In the following table I have gathered the formation energy, Poisson's ratio and transverse speed of sound of 10 crystals of four elements, which were obtained from PBEsol calculations carried out in VASP.

```
crystal,structure,formation energy (eV/atom),Poisson's ratio,transverse speed of sound (km/s)
Ta2WMoC4,Pmm2,-0.2305,0.2612,3.85
RbHf2InO6,P4/mmm,-2.6240,0.2751,3.25
Sr2NiCuP2,P-6m2,-0.8682,0.2510,3.08
La2YCu3O6,C2/m,-2.3806,0.3840,2.32
Zn4TeSe2S,Pm,-0.6014,0.3077,2.29
Na2SnAs2S6,P-3,-0.5609,0.2814,2.24
Al2In2Sb3As,Pm,-0.0979,0.2940,2.18
SnPbSeS,Pmm2,-0.4804,0.2794,1.90
K2LaLuTe4,C2/m,-1.3775,0.2513,1.80
Mg2Cd2TeSe3,P3m1,-0.7893,0.3649,1.73
```

The formation energy ranges from -2.6240 eV/atom for RbHf2InO6, which has the lowest formation energy, up to -0.0979 eV/atom for Al2In2Sb3As, which has the highest formation energy. Comparing the formation energy with the transverse speed of sound, no clear relation between the two can be seen for these crystals.